Results for germanium vacancies: outward shift of the neighbours, defect formation energy and maximum shift of a host atom

Below are the outward shift of the neighbours, defect formation energy and maximum shift of a host atom of 8 germanium vacancies. All values come from calculations with PBE in Quantum ESPRESSO.

\begin{tabular}{lrrrrr}
\hline
crystal & crystal structure & defect & mean outward shift of neighbours (Å) & defect formation energy (eV) & max. shift of a host atom (Å) \\
\hline
SiGe & Pmma & Ge vacancy, cell of 31 atoms & -0.29 & 3.04 & 0.4 \\
ScAuGe & P6\_3mc & Ge vacancy, cell of 35 atoms & -0.10 & 2.06 & 0.3 \\
W3Si4Ge2 & I4/mmm & Ge vacancy, cell of 35 atoms & -0.06 & 1.60 & 0.2 \\
LaAuGe & P6\_3mc & Ge vacancy, cell of 23 atoms & -0.04 & 2.01 & 0.1 \\
Ge3N4 & P6\_3/m & Ge vacancy, cell of 27 atoms & 0.02 & 8.62 & 0.4 \\
SiGe5N8 & Pm & Ge vacancy (site 2 of 5), cell of 27 atoms & 0.02 & 8.69 & 0.2 \\
Si3GeO8 & P2/m & Ge vacancy, cell of 47 atoms & 0.06 & 10.12 & 0.2 \\
Si2Ge3SnN8 & Pm & Ge vacancy (site 2 of 3), cell of 27 atoms & 0.10 & 8.77 & 0.2 \\
\hline
\end{tabular}

With 10.12 eV, the defect formation energy of the Ge vacancy in Si3GeO8 is the highest in the table. The defect formation energy of the Ge vacancy in W3Si4Ge2, 1.60 eV, is the lowest. The outward shift of the neighbours mostly follows the defect formation energy: crystals with a higher defect formation energy generally show a larger outward shift of the neighbours. Not every pair follows the tendency. The Ge vacancy in SiGe has the higher defect formation energy (3.04 eV, compared with 1.60 eV for the Ge vacancy in W3Si4Ge2), yet its outward shift of the neighbours is smaller (-0.29 Å, compared with -0.06 Å). The 3 crystals that contain nitrogen have a mean defect formation energy of 8.69 eV. For the others, the mean is 3.77 eV. Each defect is neutral, and its energy is counted for atoms exchanged with the pure elements.